For each of 8 point defects in crystals that contain gallium, the table gives maximum shift of a host atom and maximum gap near the Fermi level. These are LDA results obtained with VASP.

| crystal | crystal structure | defect | max. shift of a host atom (Å) | max. gap near the Fermi level (eV) |
|---|---|---|---|---|
| AlGaB2N4 | P3m1 | B-on-Ga antisite, cell of 32 atoms | 0.3 | 3.550 |
| AlGa2InS6 | R3 | Li interstitial, cell of 31 atoms | 0.3 | 1.063 |
| Ga2O3 | R-3c | Li interstitial, cell of 41 atoms | 0.3 | 3.000 |
| Ga3PO7 | R3m | Li interstitial, cell of 34 atoms | 0.2 | 3.612 |
| ScZnGaO4 | R3m | O vacancy (next to 1 Ga and 3 Sc), cell of 27 atoms | 0.9 | 2.016 |
| AlGa2In2As5 | Cm | As vacancy (next to 3 Ga and 1 In), cell of 29 atoms | 1.0 | 0.205 |
| Al5GaSb6 | P3m1 | Al interstitial, cell of 49 atoms | 2.5 | 0.511 |
| Al5GaSb4As2 | C2 | Al vacancy (site 5 of 5), cell of 35 atoms | 0.4 | 0.405 |

Maximum gap near the Fermi level and maximum shift of a host atom tend to move in opposite directions: where maximum gap near the Fermi level is larger, maximum shift of a host atom is mostly smaller. Compare the O vacancy in ScZnGaO4 and the Li interstitial in AlGa2InS6: maximum gap near the Fermi level 2.016 eV against 1.063 eV, maximum shift of a host atom 0.9 Å against 0.3 Å. Here the larger maximum gap near the Fermi level comes with a maximum shift of a host atom that is larger. Of the crystals listed, 3 contain oxygen. Their mean maximum gap near the Fermi level is 2.876 eV, against 1.147 eV for the others. Of the crystals listed, the Li interstitial in Ga3PO7 has the largest maximum gap near the Fermi level and the As vacancy in AlGa2In2As5 the smallest.